The outward shift of the neighbours and maximum shift of a host atom shown for these 19 indium vacancies come from PET-MAD-S 1.6 calculations run in UPET.

| crystal | crystal structure | defect | mean outward shift of neighbours (Å) | max. shift of a host atom (Å) |
|---|---|---|---|---|
| AlIn4As4P | Cm | In vacancy (site 1 of 4), cell of 29 atoms | -0.256 | 0.3 |
| In4SbAs2P | Amm2 | In vacancy (next to 2 As and 2 P), cell of 31 atoms | -0.144 | 0.2 |
| In7Pt3 | Im-3m | In vacancy (7-fold site), cell of 39 atoms | -0.069 | 0.3 |
| InAs | wurtzite | In vacancy, −3% biaxial strain in the (0001) plane, cell of 35 atoms | -0.294 | 0.3 |
| LiInAg2 | Heusler | In vacancy, cell of 31 atoms | -0.190 | 0.2 |
| Ga2InAu2 | P6_3/mmc | In vacancy, cell of 29 atoms | 0.047 | 0.1 |
| In6SbAs4P | Pm | In vacancy (next to 2 As and 2 P), cell of 23 atoms | -0.168 | 0.3 |
| Ga2InAs3 | Imm2 | In vacancy, cell of 29 atoms | -0.310 | 0.4 |
| Al2InSb3 | I-4m2 | In vacancy, cell of 29 atoms | -0.410 | 0.5 |
| GaIn4As5 | R3m | In vacancy (site 1 of 4), cell of 29 atoms | -0.259 | 0.3 |
| In2Au2BiSb | P-4m2 | In vacancy (site 2 of 2), cell of 23 atoms | 0.060 | 0.1 |
| La3In | Cu3Au type | In vacancy, cell of 31 atoms | 0.156 | 0.2 |
| InTe | rock salt | In vacancy, cell of 31 atoms | 0.060 | 0.1 |
| InSb | zinc blende | In vacancy, cell of 31 atoms | -0.366 | 0.4 |
| LaLu2Ga4In5 | Pmm2 | In vacancy (site 2 of 5), cell of 23 atoms | -0.134 | 0.6 |
| AlInCu2Se4 | I-4 | In vacancy, cell of 31 atoms | -0.165 | 0.2 |
| In2AsP | Cm | In vacancy (site 3 of 6), cell of 23 atoms | -0.195 | 0.3 |
| Al5In | C2/m | In vacancy, cell of 35 atoms | -0.124 | 0.1 |
| Al5In2Sb6As | Cm | In vacancy (site 2 of 2), cell of 27 atoms | -0.368 | 0.4 |

- At 0.156 Å, the outward shift of the neighbours of the In vacancy in La3In is the largest in the table. That of the In vacancy in Al2InSb3, at -0.410 Å, is the smallest.
- As a rule, the maximum shift of a host atom is smaller where the outward shift of the neighbours is larger, with some exceptions.
- One exception is the In vacancy in LaLu2Ga4In5. It has a larger outward shift of the neighbours than the In vacancy in InAs, -0.134 Å against -0.294 Å, but a larger maximum shift of a host atom, 0.6 Å against 0.3 Å.
- The In vacancy in In7Pt3 and the In vacancy in LiInAg2 form a further exception: the In vacancy in In7Pt3 has the larger outward shift of the neighbours (-0.069 Å against -0.190 Å), yet its maximum shift of a host atom is larger than that of the In vacancy in LiInAg2 (0.3 Å against 0.2 Å).
- The 8 crystals that contain arsenic have a mean outward shift of the neighbours of -0.249 Å. The others average -0.103 Å.